**Calculated elastic constant C12 and elastic constant C13 of crystals of space group P3m1**

Below are 17 crystals of space group P3m1 with their elastic constant C12 and elastic constant C13, all computed with MACE-MPA-0 using MACE 0.3.16.

\begin{tabular}{lrr}
\hline
crystal & C12 (GPa) & C13 (GPa) \\
\hline
HfTaNb4N6 & 254 & 223.44 \\
Cd2Hg2SeS3 & 39 & 32.22 \\
CoNiWSi6 & 129 & 140.71 \\
NaLiS2 & 24 & 9.78 \\
Co3Ru2W & 196 & 152.42 \\
Al5NiCuPt2 & 97 & 92.42 \\
NiPdRuSi6 & 132 & 148.31 \\
HfCo2Cu & 109 & 84.55 \\
CoCuAgIr & 142 & 78.74 \\
Li6In5Cd & 23 & 12.20 \\
Ti2NiCN2 & 162 & 104.18 \\
FeMoSbP & 66 & 103.48 \\
Zn2HgS3 & 40 & 39.35 \\
Mg2Cd2TeS3 & 37 & 32.10 \\
Ca8MgCdSe10 & 44 & 20.40 \\
Al2Ga4SbAs5 & 49 & 35.22 \\
Ta3Nb4WC4 & 179 & 178.97 \\
\hline
\end{tabular}

The highest elastic constant C13 belongs to HfTaNb4N6, at 223.44 GPa, and the lowest elastic constant C13 to NaLiS2, at 9.78 GPa. A higher elastic constant C13 generally goes with a higher elastic constant C12 here, though not in every case. The tendency fails for FeMoSbP compared with CoCuAgIr. Its elastic constant C13 is higher (103.48 GPa against 78.74 GPa), but its elastic constant C12 is lower (66 GPa against 142 GPa). Close in elastic constant C13 (104.18 GPa, 103.48 GPa), Ti2NiCN2 and FeMoSbP are clearly apart in elastic constant C12 (162 GPa, 66 GPa).